For 9 point defects in crystals that contain tellurium, the change in volume per atom and distance to the site's neighbours were calculated with rVV10, using the unnamed plane-wave code. The results are collected in the following table.

| crystal | crystal structure | defect | change in volume (%) | mean distance to neighbours (Å) |
|---|---|---|---|---|
| GeAs2Te4 | R-3m | 7.14% Bi | 2.59 | 3.16 |
| WTe2 | P6_3/mmc | Sc-doped, cell of 24 atoms | 2.04 | 2.88 |
| MoTeSe | P-6m2 | Br-doped, cell of 24 atoms | 1.01 | 2.70 |
| HgSnTeSe | Pm | 12.5% As, −1.6% biaxial strain in the (100) plane | 0.31 | 2.96 |
| BiTe | P-3m1 | Cl-doped, cell of 36 atoms | −0.19 | 3.09 |
| SnSb2Te4 | R-3m | 14.3% Ga | −0.70 | 3.16 |
| Bi3Te2S | P-3m1 | 6.25% Se | −0.73 | 3.22 |
| ReMo3Te8 | Pmm2 | 12.5% Sb | −1.94 | 2.79 |
| BiTeF | P6_3mc | As-doped, cell of 24 atoms | −3.12 | 2.86 |

Among the crystals of the table, Bi3Te2S with 6.25% Se had the largest distance to the site's neighbours, at 3.22 Å, and Br-doped MoTeSe the smallest, at 2.70 Å. No clear relation between the change in volume per atom and the distance to the site's neighbours appeared in this table.